## Crystals that contain gallium, calculated band gaps

For 7 crystals that contain gallium, the table lists band gaps as calculated at the HSE06 level in VASP. The geometries come from a prior relaxation with PBEsol. The mean atomic mass column comes from the formula alone, not from the calculations.

| crystal | structure | band gap (eV) | mean atomic mass (u) |
|---|---|---|---|
| Ga3AlN4 | Pm | 3.76 | 36.52 |
| Y2AlGaO6 | R-3 | 6.73 | 37.05 |
| AlGa3SbP3 | P3m1 | 0.29 | 56.35 |
| Al3GaAsN3 | Amm2 | 0.00 | 33.45 |
| AlGaIn2As2P2 | Fmm2 | 1.57 | 67.27 |
| Y2ScGaN4 | R3m | 1.54 | 43.56 |
| YScGaAu | P-43m | 0.00 | 100.14 |

For these crystals, band gap and mean atomic mass appear unrelated.